Using VASP with r2SCAN, we obtained the band gap on the k-point mesh and maximum atomic spin moment of 11 crystals of space group P-1, listed below. We used structures previously relaxed at the PBE+U level. Zero stands for any gap under 0.1 eV. Unlike the other columns, the mean atomic mass follows from the composition.

```
crystal      gap on the k-point mesh (eV)  mean atomic mass (u)  max. spin moment of an atom (μB)
Li4FeCu3F12                          0.00                 25.11                              4.24
LiMnCoO3                             0.25                 28.13                              3.66
K2Na2Mn3O6                           0.30                 29.61                              3.55
Sr2Fe7F18                            1.13                 33.63                              3.69
Na4Cr6TlO12                          0.14                 34.80                              2.90
RbK3VO4                              0.48                 35.30                              0.91
Sr2CoSe3O9                           1.83                 41.01                              2.69
RbVI2O8                              2.81                 43.18                              0.00
V3Cu2BiO8                            0.11                 44.06                              1.69
K6NiPbO5                             1.34                 44.65                              1.51
Na2CoRe2O8                           0.00                 46.56                              2.25
```

As a general tendency, the maximum atomic spin moment is smaller in crystals whose mean atomic mass is higher. Na2CoRe2O8 and RbK3VO4 go against this trend: Na2CoRe2O8 has the higher mean atomic mass of the two (46.56 u against 35.30 u), yet its maximum atomic spin moment is larger (2.25 μB against 0.91 μB). The 3 crystals that contain vanadium have a mean maximum atomic spin moment of 0.87 μB, compared with 3.06 μB for the rest. Some of the crystals considered here exist only on paper, and calculations like these cannot show whether all of them can be made.